We now look at 6 crystals of space group C222 that contain nitrogen. Their mean nearest-neighbour distance, band gap and effective hole mass, as given below, come from r2SCAN calculations carried out in VASP.

```
crystal    mean nearest-neighbour distance (Å)  band gap (eV)  hole mass (mₑ)
Y2Sc5AlN8                               2.2352          0.585           0.359
Al2B4P5N                                1.9278          0.646           0.404
Y2Sc5GaN8                               2.2577          0.748           0.371
Y2Sc5InN8                               2.2636          0.891           0.402
Al2B4PN5                                1.7092          2.515           0.675
Al2GaN3                                 1.8997          3.827           0.639
```

Al2GaN3 has the largest band gap of the table, 3.827 eV. At the other end is Y2Sc5AlN8, with 0.585 eV. Crystals with a larger band gap mostly have a larger effective hole mass as well, although this is a tendency rather than a strict rule. An exception appears with Y2Sc5GaN8 and Al2B4P5N. The effective hole mass of Y2Sc5GaN8 is smaller (0.371 mₑ, against 0.404 mₑ for Al2B4P5N), even though Y2Sc5GaN8 has the larger band gap (0.748 eV, against 0.646 eV). The series Y2Sc5AlN8 0.585 eV, Y2Sc5GaN8 0.748 eV, Y2Sc5InN8 0.891 eV changes only one element, taken from successive rows of one group. The band gap grows at every step.